The net spin moments per atom of 8 crystals that contain manganese follow. They were calculated with SIESTA, using PBE. The atomic positions and cells were relaxed with PBEsol before this step. Unlike the other columns, the mean atomic mass follows from the formula.

```
crystal     structure  net moment per atom (μB)  mean atomic mass (u)
MnFe2Ni3         Pmmm                       1.5                 57.12
MnCu2Sn          Ama2                       0.7                 75.19
Mn2O3            Ia-3                       1.6                 31.57
MnCoNi2          Pmmm                       0.0                 57.81
Mn2CuAgSb2      P-4m2                       0.0                 87.47
V2MnO4         spinel                       1.3                 31.55
Mn2CdSiO6       P-3m1                       0.8                 34.64
Mn2TeSe          R-3m                       0.0                 79.11
```

Compare MnFe2Ni3 and MnCoNi2. Mean atomic mass: 57.12 u and 57.81 u. Net spin moment per atom: 1.5 μB and 0.0 μB. Similar mean atomic mass, different net spin moment per atom. As a rule, the net spin moment per atom is smaller where the mean atomic mass is higher. The rule is not strict. An exception: MnFe2Ni3 has a higher mean atomic mass than V2MnO4 (57.12 u against 31.55 u). Its net spin moment per atom is larger all the same (1.5 μB against 1.3 μB). Of the crystals listed, 3 contain oxygen. Mean net spin moment per atom: 1.2 μB. Mean for the remainder: 0.4 μB.